**Table of effective hole mass, volume per atom and formation energy for crystals of space group I4/mmm**

Below are the effective hole mass, volume per atom and formation energy of 7 crystals of space group I4/mmm. All values were calculated with PBEsol using VASP.

```
crystal,hole mass (mₑ),volume per atom (Å³),formation energy (eV/atom)
Lu2InN3,0.3,12.86,-1.33
Sc2GaN3,0.3,10.71,-1.40
K5Ba2Sb3,0.5,43.19,-0.58
K2PbF4,0.6,21.89,-2.48
Sr3Sc2S6,0.6,24.85,-1.99
Ag3Cl2F,0.7,18.36,-0.57
Li2PbSb2O7,1.3,11.97,-1.61
```

No clear relation between formation energy and effective hole mass can be seen in this table. With -0.57 eV/atom, Ag3Cl2F has the highest formation energy listed, while K2PbF4 has the lowest at -2.48 eV/atom.